**Crystals that contain titanium and their Fermi velocity, volume per atom and formation energy**

Using SIESTA at the vdW-DF-C09 level, we obtain the Fermi velocity, volume per atom and formation energy for 7 crystals that contain titanium. The table below summarizes them.

| crystal | structure | mean Fermi velocity (×10⁵ m/s) | volume per atom (Å³) | formation energy (eV/atom) |
|---|---|---|---|---|
| TiSi | NiAs type | 4.91 | 14.8 | -0.5812 |
| TiNbGe2 | Cmmm | 4.09 | 16.3 | -0.3965 |
| HfTiGe2 | Cmmm | 3.73 | 17.2 | -0.5224 |
| TiRh | CsCl type | 3.57 | 14.6 | -0.7570 |
| TiSi | rock salt | 3.48 | 16.2 | -0.4757 |
| TiGe | NiAs type | 3.22 | 17.7 | -0.4578 |
| TiNbN2 | P-6m2 | 2.43 | 10.2 | -1.8153 |

Among these crystals, TiGe has the largest volume per atom, 17.7 Å³, and TiNbN2 the smallest, 10.2 Å³. Crystals with a higher formation energy mostly have a larger volume per atom as well. TiNbGe2 and HfTiGe2 depart from the trend. With a formation energy of -0.3965 eV/atom, TiNbGe2 exceeds HfTiGe2 (-0.5224 eV/atom), yet the volume per atom of TiNbGe2, 16.3 Å³, is smaller than that of HfTiGe2, 17.2 Å³. A mean volume per atom of 17.1 Å³ characterizes the 3 crystals that contain germanium, compared with 13.9 Å³ for the others.